**Young's modulus, minimum optical phonon frequency and bulk modulus across crystals of two elements**

Below are the Young's modulus, minimum optical phonon frequency and bulk modulus of 11 crystals of two elements, each calculated with MACE-MPA-0 using MACE 0.3.16.

```
crystal,Young's modulus (GPa),min. optical phonon at Γ (cm⁻¹),bulk modulus (GPa)
NiRu3 (Cmc2_1),378.73,114,302.8
Pd3Pt2 (Immm),156.51,64,191.6
Al4Ni3 (C2/m),148.15,118,150.6
TiCu2 (P6/mmm),134.75,44,147.2
Si3Ge (P-4m2),115.11,135,79.9
CoSb2 (Pa-3),100.33,67,98.7
Si7Sn3 (R3m),82.98,45,75.2
InP (wurtzite),74.00,59,65.1
ZrNb5 (P2/m),71.61,69,144.8
Ba2O3 (I4_1md),45.84,26,57.2
KSb2 (cubic Laves),32.87,-55,35.4
```

For Young's modulus, the range runs from 32.87 GPa for KSb2 up to 378.73 GPa for NiRu3. Where the bulk modulus is higher, the Young's modulus is usually higher too. I note an exception in ZrNb5 and Si3Ge. The bulk modulus is 144.8 GPa for ZrNb5 and 79.9 GPa for Si3Ge, and the Young's modulus is 71.61 GPa and 115.11 GPa, so the Young's modulus of ZrNb5 is lower. Reading the table: frequencies below zero stand for imaginary modes, and a structure with such a mode is not stable in this form.